All transverse speed of sound, Poisson's ratio, density and longitudinal speed of sound values in the following table come from PBEsol calculations in Quantum ESPRESSO 7.5. The table covers 10 crystals that contain germanium.

| crystal | structure | transverse speed of sound (km/s) | Poisson's ratio | density (g/cm³) | longitudinal speed of sound (km/s) |
|---|---|---|---|---|---|
| Ti2Pt2SiGe | P-4m2 | 2.7 | 0.3249 | 9.6 | 5.273 |
| Ge2SnPb | P-4m2 | 1.9 | 0.2849 | 6.5 | 3.452 |
| GeO2 | I4_1/amd | 4.0 | 0.2881 | 5.5 | 7.403 |
| ZrSiGeSnO8 | I-4m2 | 4.0 | 0.3086 | 5.4 | 7.607 |
| SiGe | NiAs type | 2.4 | 0.3447 | 4.7 | 5.005 |
| ZnGeP2 | I-42d | 3.5 | 0.2455 | 4.2 | 6.007 |
| Be2Ge | antifluorite | 3.6 | 0.2755 | 4.0 | 6.484 |
| Mg4GeSn | P4/mmm | 3.1 | 0.2172 | 3.4 | 5.198 |
| Ca3GeO | Pm-3m | 4.0 | 0.1716 | 3.4 | 6.285 |
| Si3Ge | P3m1 | 4.3 | 0.2264 | 3.2 | 7.239 |

The highest density in the table belongs to Ti2Pt2SiGe (9.6 g/cm³), the lowest to Si3Ge (3.2 g/cm³). Crystals with a higher Poisson's ratio mostly have a higher density as well. Not every pair fits. The density of SiGe is lower than that of Ge2SnPb (4.7 g/cm³ against 6.5 g/cm³), although the Poisson's ratio of SiGe is higher (0.3447 against 0.2849).